### Crystals that contain nickel: shear modulus, mean nearest-neighbour distance, bulk modulus and elastic constant C11

This table holds calculated values of shear modulus, mean nearest-neighbour distance, bulk modulus and elastic constant C11 for 7 crystals that contain nickel. The calculations used HISS and were run in the unnamed code.

```
crystal                shear modulus (GPa)  mean nearest-neighbour distance (Å)  bulk modulus (GPa)  C11 (GPa)
NiMo3 (Pm-3n)                          118                                2.480               291.4      552.1
NiSi2 (fluorite)                        59                                2.316               175.9      213.5
TiNiGe (half-Heusler)                  100                                2.415               175.3      284.7
NiGe2 (fluorite)                        39                                2.443               128.6      173.2
Sr2NiCuP2 (P-6m2)                       43                                2.589                78.3      149.8
Sr2NiCuAs2 (P-6m2)                      38                                2.667                68.8      135.0
Sr2NiCuSb2 (P-6m2)                      29                                2.825                56.5      110.5
```

Crystals with a higher bulk modulus mostly have a smaller mean nearest-neighbour distance. Compare NiMo3 and TiNiGe: the bulk modulus is 291.4 GPa for NiMo3 and 175.3 GPa for TiNiGe, while the mean nearest-neighbour distance is 2.480 Å and 2.415 Å. Against the tendency, the mean nearest-neighbour distance of NiMo3 is larger.

Of all entries, Sr2NiCuSb2 has the largest mean nearest-neighbour distance, 2.825 Å, and NiSi2 the smallest, 2.316 Å. The mean nearest-neighbour distance increases throughout the series Sr2NiCuP2 2.589 Å, Sr2NiCuAs2 2.667 Å, Sr2NiCuSb2 2.825 Å, in which only one element changes down a group.